Computed density of states near the Fermi level and substitution energy of nickel-doped crystals that contain cobalt

I computed density of states near the Fermi level and substitution energy for 7 nickel-doped crystals that contain cobalt with PBE, using Quantum ESPRESSO. The results are in the table.

\begin{tabular}{lrrrr}
\hline
crystal & crystal structure & defect & DOS within 0.4 eV of the Fermi level (states/eV per atom) & substitution energy (eV) \\
\hline
Li2FeCoP2 & P-4m2 & Ni-doped, cell of 24 atoms & 0.3 & 0.80 \\
SrCo2As2 & I4/mmm & Ni-doped, cell of 25 atoms & 0.7 & -0.12 \\
MnCoSb & half-Heusler & Ni-doped, cell of 24 atoms & 0.6 & -0.36 \\
Fe7Co & Im-3m & Ni-doped, cell of 32 atoms & 0.8 & 0.18 \\
TaCo2 & cubic Laves & Ni-doped, cell of 24 atoms & 1.4 & -0.04 \\
CoSi2 & fluorite & Ni-doped, cell of 24 atoms & 0.3 & 0.04 \\
V3Co & Pm-3n & Ni-doped, cell of 32 atoms & 1.0 & 0.13 \\
\hline
\end{tabular}

Ni-doped Li2FeCoP2 has the highest substitution energy in the table, 0.80 eV. Ni-doped MnCoSb has the lowest, −0.36 eV. There is no obvious link between the substitution energy and the density of states near the Fermi level in these data. I treat the defects as neutral and take the pure elements as the source and sink of atoms.